Calculations with r2SCAN in the unnamed plane-wave code supplied the volume per atom, density of states near the Fermi level and Fermi velocity shown here for 8 crystals that contain iridium. Mean atomic mass is not a calculated result but follows from the chemical formula.

```
crystal    structure  volume per atom (Å³)  DOS within 0.2 eV of the Fermi level (states/eV per atom)  mean atomic mass (u)  mean Fermi velocity (×10⁵ m/s)
IrPb       NiAs type                 21.01                                                       0.44                199.71                             6.8
PtIr            R-3m                 14.73                                                       1.26                193.65                             5.1
IrW             Cmmm                 15.05                                                       0.69                188.03                             4.2
CuIrW2          Pmm2                 14.36                                                       0.61                155.86                             4.2
IrSn       NiAs type                 19.41                                                       0.37                155.47                             8.5
IrMo            Pmma                 14.73                                                       0.65                144.09                             5.9
IrRu3     Cu3Au type                 13.70                                                       0.89                123.86                             6.9
MnCoIrGe       F-43m                 12.99                                                       0.25                 94.68                             6.3
```

Across the table, mean atomic mass mostly increases along with volume per atom, so a larger volume per atom tends to mean a higher mean atomic mass. Consider IrSn and PtIr. Although the volume per atom of IrSn is larger (19.41 Å³ against 14.73 Å³), its mean atomic mass is lower: 155.47 u against 193.65 u. IrPb has the largest volume per atom in the table, at 21.01 Å³, and MnCoIrGe the smallest, at 12.99 Å³.